Table of distance to the site's neighbours and change in volume per atom for point defects in crystals that contain bromine

Calculated with MACE-MPA-0 in MACE 0.3.16: distance to the site's neighbours and change in volume per atom for 12 point defects in crystals that contain bromine.

```
crystal	crystal structure	defect	mean distance to neighbours (Å)	change in volume (%)
Th2BrN2Cl	P2_1/m	Te-doped, cell of 24 atoms	3.765	8.3
CsPb2Br5	I4/mcm	K-doped, cell of 32 atoms	3.748	-1.4
KBa2AsBr2	P-6m2	Lu-doped, cell of 24 atoms	3.412	-2.1
Sr2BBrN2	R-3m	S-doped, cell of 24 atoms	3.136	-2.4
Cu6As2P3Br3	R3	Pb-doped, cell of 28 atoms	3.115	2.3
Cs2AgBiBr6	Fm-3m	I-doped, cell of 30 atoms	2.988	1.2
NaBr	rock salt	Se-doped, cell of 32 atoms	2.885	2.7
SrLi4S2Br2	P4/mmm	Hg-doped, cell of 36 atoms	2.876	0.9
LiBr	rock salt	6.25% Mn	2.708	-0.7
Na4BrCl3	Immm	6.25% Mg, −0.75% biaxial strain in the (100) plane	2.621	-1.1
Hg3SeSBr2	C2	8.33% Al	2.308	2.6
LaBi2BrO4	P4/mmm	12.5% Sn	2.097	-1.6
```

Of all entries, Te-doped Th2BrN2Cl has the largest distance to the site's neighbours, 3.765 Å, and LaBi2BrO4 with 12.5% Sn the smallest distance to the site's neighbours, 2.097 Å. Between distance to the site's neighbours and change in volume per atom the table shows no evident link. S-doped Sr2BBrN2 and Pb-doped Cu6As2P3Br3 differ little in distance to the site's neighbours, 3.136 Å against 3.115 Å, yet clearly in change in volume per atom, -2.4 % against 2.3 %.